## Bulk modulus and longitudinal speed of sound computed for a set of crystals of space group P-3m1

Below are the calculated bulk modulus and longitudinal speed of sound of 12 crystals of space group P-3m1. The calculations used MACE-MPA-0 as implemented in MACE. The mean atomic mass depends only on the formula of a crystal and is therefore not part of the calculated results.

```
crystal     bulk modulus (GPa)  longitudinal speed of sound (km/s)  mean atomic mass (u)
Ta2VC3                     328                               7.085                    75
Ti3CN2                     274                              10.113                    31
Hf3CN2                     272                               6.047                    96
Zr3CN2                     259                               8.258                    52
MnFe3Co2                   167                               5.863                    57
ScIn2N3                    163                               6.412                    53
Ni2RuSi6                   156                               6.226                    43
Ba3ZrSn2O9                 136                               6.118                    59
GaIn2Cu3O6                 123                               5.388                    49
MgScAu6                    109                               3.228                   156
In3Rh2                      97                               4.119                   110
VCrAs2                      78                               4.843                    63
```

Among these crystals, Ta2VC3 has the highest bulk modulus, 328 GPa, and VCrAs2 has the lowest, 78 GPa. On the whole, longitudinal speed of sound and bulk modulus rise together in this table: where the longitudinal speed of sound is higher, the bulk modulus is mostly higher too. The tendency does not hold for ScIn2N3 and Hf3CN2. Although the longitudinal speed of sound of ScIn2N3 is higher (6.412 km/s compared with 6.047 km/s), its bulk modulus of 163 GPa is lower than the 272 GPa of Hf3CN2. With longitudinal speeds of sound of 6.047 km/s and 6.118 km/s, Hf3CN2 and Ba3ZrSn2O9 are almost alike in this respect, but the bulk modulus is 272 GPa for Hf3CN2 and 136 GPa for Ba3ZrSn2O9.